What follows are the calculated minimum direct gaps of 9 crystals that contain potassium. The method was HSE06, and the program was VASP 6.6.1. A separate method, r2SCAN, was used to relax the structures first. The mean atomic mass needs no simulation. Each formula determines it.

| crystal | minimum direct gap (eV) | mean atomic mass (u) |
|---|---|---|
| K2Cu2TeSe (P4mm) | 1.516 | 68.6 |
| K2PtC2 (P-3m1) | 1.650 | 59.5 |
| KMgScH6 (P-6m2) | 2.250 | 12.7 |
| KLaTi2O6 (I-42m) | 3.399 | 37.0 |
| K2O (antifluorite) | 3.675 | 31.4 |
| KLaHfTiO6 (F-43m) | 3.890 | 50.0 |
| CsKNb2O6 (R3m) | 4.246 | 45.4 |
| KLaZr2O6 (I-42m) | 5.261 | 45.6 |
| KScHf2O6 (Pmm2) | 5.635 | 53.7 |

- At the top of the minimum direct gap scale sits KScHf2O6, with 5.635 eV. At the bottom sits K2Cu2TeSe, with 1.516 eV.
- For this set of crystals, the minimum direct gap does not track the mean atomic mass.
- Among the crystals, 6 contain oxygen. Their mean minimum direct gap is 4.351 eV, compared with 1.805 eV for the others.